### Crystals of space group Fm-3m that contain nitrogen: Poisson's ratio and lattice parameter a

For 6 crystals of space group Fm-3m that contain nitrogen the table gives Poisson's ratio and lattice parameter a. The numbers were calculated with PBEsol, run in VASP 6.6.1.

| crystal | Poisson's ratio | a (Å) |
|---|---|---|
| Sr6BiSbN2 | 0.1757 | 10.32 |
| Sc6In2CN | 0.1829 | 8.92 |
| Ca6Sb2AsN | 0.2215 | 10.20 |
| Mg2Sc6N | 0.2367 | 9.05 |
| Ba6AsPN2 | 0.2379 | 10.66 |
| La6AlInN2 | 0.2387 | 10.09 |

There is no clear pattern between lattice parameter a and Poisson's ratio across these crystals. La6AlInN2 has the highest Poisson's ratio in the table, 0.2387, while Sr6BiSbN2 has the lowest, 0.1757.